Calculations with SevenNet-0 in SevenNet 0.13.0 gave the elastic constant C12, shear modulus and elastic constant C33 of 11 crystals of space group P4/mmm that contain carbon, which are collected in the table below. Whether every one of these crystals could be synthesised was not addressed by the calculations. Some were known only as hypothetical structures.

```
crystal    C12 (GPa)  shear modulus (GPa)  C33 (GPa)
Ti2CN            196               159.22        539
ZrTaC2           256               147.79        625
TiNbC2           252               134.36        567
TiTaC2           264               132.96        578
Hf2CN            208               129.78        510
Zr2CN            191               124.81        486
ZrHfCO           235               106.59        544
TiWC2            291                92.71        784
Cd2Fe6CN         122                61.82        300
BaFeCO2          116                45.15        320
La6MgInC2         39                19.34         91
```

Crystals with a higher elastic constant C33 tended to have a higher elastic constant C12 as well. Compared with Hf2CN, Ti2CN had a higher elastic constant C33, 539 GPa against 510 GPa, and yet a lower elastic constant C12, 196 GPa against 208 GPa, contrary to the tendency. The series Ti2CN 196 GPa, Zr2CN 191 GPa, Hf2CN 208 GPa differed only in one element, taken from successive rows of the same group, yet the elastic constant C12 went up at some steps and down at others.